### Crystals of space group Immm: calculated band gap and lattice thermal conductivity at 300 K

Calculations with PBEsol in VASP yielded the band gap and lattice thermal conductivity at 300 K of 6 crystals of space group Immm, which are listed below.

| crystal | band gap (eV) | lattice thermal conductivity at 300 K (W/(m K)) |
|---|---|---|
| Rb2PtTe2 | 0.852 | 1.45 |
| Rb2PtSe2 | 0.897 | 2.13 |
| K2PdSe2 | 0.756 | 2.15 |
| Rb2PtS2 | 1.156 | 3.24 |
| ZrTiGe2O8 | 1.387 | 9.27 |
| Al2GaN3 | 2.632 | 24.76 |

- The lattice thermal conductivity at 300 K ranges from 1.45 W/(m K) for Rb2PtTe2 to 24.76 W/(m K) for Al2GaN3.
- In general, a larger band gap is accompanied by a higher lattice thermal conductivity at 300 K.
- Not all crystals follow this pattern. The band gap is larger for Rb2PtTe2 (0.852 eV) than for K2PdSe2 (0.756 eV), whereas the lattice thermal conductivity at 300 K of Rb2PtTe2 (1.45 W/(m K)) is lower than that of K2PdSe2 (2.15 W/(m K)).
- Replacing one element by the next member of its group lowers the lattice thermal conductivity at 300 K each time: Rb2PtS2 3.24 W/(m K), Rb2PtSe2 2.13 W/(m K), Rb2PtTe2 1.45 W/(m K).